The density of states near the Fermi level and maximum atomic spin moment of films that contain iron

The table below lists the density of states near the Fermi level and maximum atomic spin moment of 16 films that contain iron, which I calculated with LDA in CP2K. These values rest on structures that had already been relaxed, using PBE rather than the present method.

| crystal | crystal structure | film | DOS within 0.2 eV of the Fermi level (states/eV per atom) | max. spin moment of an atom (μB) |
|---|---|---|---|---|
| Mn2FeSn(100) | Ama2 | 4.3 Å | 1.072 | 3.78 |
| Mn2FeGe(100) | Ama2 | 4.2 Å | 0.974 | 3.55 |
| Fe2TeSe(11-20) | P-6m2 | 4.0 Å | 1.643 | 3.23 |
| FeNi(100) | C2/m | 8.2 Å | 1.099 | 2.97 |
| FeCo(110) | CsCl type | 4.0 Å | 0.822 | 2.96 |
| Fe2Ni(001) | I4/mmm | 5.6 Å | 1.059 | 2.94 |
| FeCu4(10-11) | R-3m | 6.6 Å | 0.517 | 2.92 |
| Fe3Si(110) | Fm-3m | 4.0 Å | 1.063 | 2.91 |
| FeNi6(100) | C2/m | 4.1 Å | 1.612 | 2.91 |
| Fe4Ag(111) | – | 8 Å, Ag at the surface | 0.679 | 2.75 |
| Fe3Ge(111) | Cu3Au type | 10.5 Å | 0.723 | 2.48 |
| AlFe(110) | CsCl type | 4.1 Å | 0.917 | 2.43 |
| FeGe(10-10) | P6/mmm | 5.7 Å | 0.698 | 2.39 |
| FeB(001) | Pnma | 6.0 Å | 0.637 | 2.21 |
| MnFeB8(110) | P2/m | 5.0 Å | 0.231 | 0.55 |
| V3Al2Fe5(110) | – | 10 Å, Al at the surface | 0.781 | 0.00 |

As a rough rule, the larger the maximum atomic spin moment, the higher the density of states near the Fermi level, with some exceptions. Compare Mn2FeGe(100) and FeNi6(100). The maximum atomic spin moment is 3.55 μB for Mn2FeGe(100) and 2.91 μB for FeNi6(100), the density of states near the Fermi level 0.974 states/eV per atom and 1.612 states/eV per atom. Here the crystal with the larger maximum atomic spin moment has the lower density of states near the Fermi level, contrary to the trend. Another exception I want to point out is FeCu4(10-11) against AlFe(110): FeCu4(10-11) has the larger maximum atomic spin moment (2.92 μB versus 2.43 μB), but its density of states near the Fermi level of 0.517 states/eV per atom is lower than the 0.917 states/eV per atom of AlFe(110).